Crystals that contain chlorine compared by volumes per atom

The rows hold 8 crystals that contain chlorine. Their volumes per atom are calculated values, obtained with PBEsol in the unnamed plane-wave code. Mean atomic mass comes from the formula alone, not from the calculations.

```
crystal,structure,mean atomic mass (u),volume per atom (Å³)
HCl,rock salt,18.23,10.96
LiCl,rock salt,21.20,16.23
LiCl,R3m,21.20,20.14
RbCl,Immm,60.46,35.09
NaCl,P4mm,29.22,20.49
Rb2SnCl6,Fm-3m,55.82,28.63
LuCl3,R-3c,70.33,26.37
NiCl3,P6_3/mcm,41.26,22.05
```

The largest volume per atom belongs to RbCl (35.09 Å³), and the smallest volume per atom to HCl (10.96 Å³). Crystals with a higher mean atomic mass tend to have a larger volume per atom. One exception is LuCl3. Its mean atomic mass is higher than that of RbCl, 70.33 u against 60.46 u. Yet its volume per atom is smaller, 26.37 Å³ against 35.09 Å³.